## Calculated formation energy and mean nearest-neighbour distance of crystals of space group Cmmm

For 12 crystals of space group Cmmm, we calculated the formation energy and mean nearest-neighbour distance with PBEsol, using VASP 6.6.1, and gathered the results in the table. The average atomic mass comes from the chemical formula rather than from the calculations. Whether all of these crystals can be made remains an open question that calculations of this kind do not answer, and some exist only on paper.

\begin{tabular}{lrrr}
\hline
crystal & formation energy (eV/atom) & mean nearest-neighbour distance (Å) & mean atomic mass (u) \\
\hline
La3TiBi2O9 & -2.271 & 2.1471 & 68.44 \\
W2SiGeO8 & -2.140 & 1.8473 & 49.70 \\
ZnCdO2 & -1.216 & 2.0201 & 52.45 \\
Mg2GaTlI8 & -0.826 & 2.8991 & 111.49 \\
CoNi3Si8 & -0.513 & 2.3010 & 38.31 \\
Ga2Tl2Te3Se & -0.372 & 2.7588 & 126.25 \\
Y2MgNiAg & -0.360 & 2.7839 & 73.74 \\
Ge3SnS4 & -0.304 & 2.6854 & 58.10 \\
Cu5AgPt2 & -0.077 & 2.5879 & 101.97 \\
MgIn3 & -0.058 & 3.2055 & 92.19 \\
W5Mo & -0.004 & 2.7256 & 169.19 \\
Co3Cu2Pt & 0.194 & 2.4303 & 83.16 \\
\hline
\end{tabular}

MgIn3 has the largest mean nearest-neighbour distance in the table, at 3.2055 Å, and W2SiGeO8 the smallest, at 1.8473 Å. There is a clear tendency here for a higher mean atomic mass to come with a larger mean nearest-neighbour distance. Not every crystal fits. W5Mo has a mean atomic mass of 169.19 u and MgIn3 one of 92.19 u, so the mean atomic mass of W5Mo is higher. Yet the mean nearest-neighbour distance of W5Mo is smaller: 2.7256 Å against 3.2055 Å.